Below are 7 crystals that contain germanium with their mean nearest-neighbour distance, band gap and formation energy. The values come from rev-vdW-DF2 calculations run in VASP.

| crystal | structure | mean nearest-neighbour distance (Å) | band gap (eV) | formation energy (eV/atom) |
|---|---|---|---|---|
| Ge3Sb2O9 | P6_3/m | 1.80 | 2.92 | −1.661 |
| SiGe8C7 | P3m1 | 1.91 | 0.00 | 0.748 |
| GeSn7O8 | Cm | 2.12 | 1.30 | −1.309 |
| Si7Ge4PbC4 | P3m1 | 2.19 | 0.00 | 0.185 |
| GeF2 | fluorite | 2.38 | 3.82 | −2.029 |
| GePbSeS | Pmn2_1 | 2.73 | 0.45 | −0.441 |
| GaGeBiTe4 | R3m | 2.94 | 0.00 | −0.149 |

In most pairs of crystals, the one with the higher formation energy has the smaller band gap.